This table gives the electron mean free path at 300 K, density of states near the Fermi level and phonon-limited resistivity at 300 K of 14 crystals that contain vanadium as calculated with r2SCAN in the unnamed plane-wave code. The column of mean atomic mass comes from the formula, not from the calculations.

```
crystal     structure  electron mean free path at 300 K (nm)  DOS within 0.2 eV of the Fermi level (states/eV per atom)  resistivity from phonons at 300 K (μΩ cm)  mean atomic mass (u)
V3Ni            Pm-3n                                    1.8                                                       1.39                                        105                    53
V2Ga           I4/mmm                                    3.7                                                       0.84                                         29                    57
V2InN        P6_3/mmc                                    2.3                                                       0.75                                         51                    58
VAs         NiAs type                                    4.6                                                       0.71                                         39                    63
VMo7           P4/mmm                                   13.5                                                       0.54                                          6                    90
V2W3C5          P-6m2                                    2.6                                                       0.51                                         62                    71
Ti2Ta2VN5       P-6m2                                    3.8                                                       0.50                                         85                    58
V6CN2           P-31m                                    4.4                                                       0.49                                         31                    38
TiVC2            R-3m                                    4.0                                                       0.41                                         28                    31
VMoSi4           C2/m                                   10.0                                                       0.33                                         18                    43
Ti2VSi4Ge2       C222                                   12.2                                                       0.33                                         16                    45
V3B2           P4/mbm                                   15.4                                                       0.33                                         10                    35
VAl2Mo5         P-4m2                                    8.1                                                       0.32                                         28                    73
VW2Si6           Fmmm                                   11.3                                                       0.30                                         19                    65
```

As a rule, where the electron mean free path at 300 K is longer, the phonon-limited resistivity at 300 K is lower. Compare VAs with V2Ga: although VAs has the longer electron mean free path at 300 K, 4.6 nm as opposed to 3.7 nm, its phonon-limited resistivity at 300 K (39 μΩ cm) is higher than that of V2Ga (29 μΩ cm).